The entries of the following table give the densities of states near the Fermi level of 6 crystals of space group I4/mmm that contain ruthenium, as computed with PBE in Quantum ESPRESSO. The geometries were taken from an earlier relaxation with PBEsol. Unlike the other columns, the mean atomic mass does not come from the calculations. It is fixed by the formula of each crystal.

\begin{tabular}{lrr}
\hline
crystal & DOS within 0.2 eV of the Fermi level (states/eV per atom) & mean atomic mass (u) \\
\hline
Co2Rh2Ru & 1.1 & 85 \\
Co2Ir2Ru & 1.1 & 121 \\
Co2Cu2Ru & 1.0 & 69 \\
RuGe2 & 0.9 & 82 \\
ZrRu2N3 & 0.5 & 56 \\
YRu2Si2 & 0.5 & 69 \\
\hline
\end{tabular}

Averaged over the 3 crystals that contain cobalt, the density of states near the Fermi level is 1.1 states/eV per atom, compared with 0.6 states/eV per atom for the others. The density of states near the Fermi level and the mean atomic mass broadly rise together. Where the density of states near the Fermi level is higher, the mean atomic mass is usually higher too. Comparing Co2Cu2Ru with RuGe2 shows a departure from the tendency: Co2Cu2Ru has the higher density of states near the Fermi level (1.0 states/eV per atom versus 0.9 states/eV per atom) but the lower mean atomic mass (69 u versus 82 u).